The table lists the volume per atom, net spin moment per atom and degree of spin polarisation near the Fermi level of 6 crystals of three elements. All values were calculated with rev-vdW-DF2 in VASP 6.6.1.

\begin{tabular}{lrrr}
\hline
crystal & volume per atom (Å³) & net moment per atom (μB) & degree of spin polarisation (\%) \\
\hline
Mn2TlS2 (I4/mmm) & 17.72 & 0.31 & 37.3 \\
TiV2S6 (P-31m) & 17.33 & 0.12 & 14.5 \\
Co3Ni3Pt2 (P4mm) & 11.96 & 0.99 & 58.2 \\
Co3Ni2Ag (P-3m1) & 11.79 & 1.01 & 71.5 \\
MnGeO2 (C2/m) & 12.20 & 1.16 & 16.6 \\
VMoSe4 (P-6m2) & 20.28 & 0.14 & 28.3 \\
\hline
\end{tabular}

Sorting by net spin moment per atom roughly sorts by volume per atom in the opposite direction. The match is not exact. Compare Mn2TlS2 with TiV2S6. The net spin moment per atom of Mn2TlS2 is larger, at 0.31 μB versus 0.12 μB. Its volume per atom, at 17.72 Å³ versus 17.33 Å³, is larger all the same. Of all entries, VMoSe4 shows the largest volume per atom (20.28 Å³). The smallest volume per atom belongs to Co3Ni2Ag (11.79 Å³).